# Density, mean nearest-neighbour distance and Fermi velocity of crystals of two elements

Each row gives density, mean nearest-neighbour distance and Fermi velocity for one of 9 crystals of two elements. The numbers were calculated with MS2, using GPAW.

| crystal | structure | density (g/cm³) | mean nearest-neighbour distance (Å) | mean Fermi velocity (×10⁵ m/s) |
|---|---|---|---|---|
| TiN | WC type | 5.255 | 2.15 | 2.952 |
| Rh2P | antifluorite | 9.381 | 2.39 | 9.016 |
| AgS | zinc blende | 5.138 | 2.45 | 4.749 |
| Cu2Au | CdI2 type | 13.103 | 2.55 | 10.534 |
| TiSi2 | fluorite | 3.300 | 2.57 | 4.833 |
| Cu3Au | Cu3Au type | 12.546 | 2.63 | 8.645 |
| GePb | zinc blende | 7.460 | 2.72 | 8.165 |
| In2Au | antifluorite | 10.316 | 2.81 | 12.027 |
| AgAu | WC type | 14.925 | 2.88 | 12.453 |

Where the Fermi velocity is higher, the density is usually higher too. The tendency does not hold for TiSi2 compared with TiN. TiSi2 has the higher Fermi velocity, 4.833 ×10⁵ m/s against 2.952 ×10⁵ m/s. Its density of 3.300 g/cm³ is still lower than the 5.255 g/cm³ of TiN.

Of all entries, AgAu has the highest Fermi velocity, 12.453 ×10⁵ m/s. TiN has the lowest one, 2.952 ×10⁵ m/s. 4 crystals in the table contain gold. Their mean Fermi velocity is 10.915 ×10⁵ m/s, compared with 5.943 ×10⁵ m/s for the remaining ones.